This memo covers 13 crystals of two elements. Their density of states near the Fermi level and Fermi velocity were calculated with SIESTA using PBE, and the results are tabulated below. Structural relaxation was carried out separately, with r2SCAN, prior to these calculations. Mean atomic masses are taken from the formulae rather than from the calculations.

| crystal | structure | DOS within 0.2 eV of the Fermi level (states/eV per atom) | mean atomic mass (u) | mean Fermi velocity (×10⁵ m/s) |
|---|---|---|---|---|
| MgHf | Cmcm | 1.124 | 101 | 2.69 |
| HfPd | Cmcm | 0.667 | 142 | 3.02 |
| TiGa2 | I4/mmm | 0.646 | 62 | 4.31 |
| AlMo | Cmmm | 0.566 | 61 | 6.10 |
| HfAl | Cmcm | 0.560 | 103 | 4.75 |
| LaGa2 | P6/mmm | 0.542 | 93 | 4.72 |
| TiAl2 | I4/mmm | 0.515 | 34 | 4.49 |
| HfPt | Cmcm | 0.455 | 187 | 4.27 |
| AlW | Cmmm | 0.451 | 105 | 6.96 |
| SrGa2 | P6/mmm | 0.426 | 76 | 5.52 |
| AlNi | CsCl type | 0.413 | 43 | 7.34 |
| YGa2 | P6/mmm | 0.394 | 76 | 6.53 |
| TaAl | Cmmm | 0.365 | 104 | 5.72 |

The highest density of states near the Fermi level belongs to MgHf (1.124 states/eV per atom) and the lowest to TaAl (0.365 states/eV per atom). The data suggest that the Fermi velocity is generally lower for crystals with a higher density of states near the Fermi level. This does not hold for every pair. AlMo has the higher density of states near the Fermi level (0.566 states/eV per atom against 0.455 states/eV per atom for HfPt), yet its Fermi velocity is higher: 6.10 ×10⁵ m/s against 4.27 ×10⁵ m/s.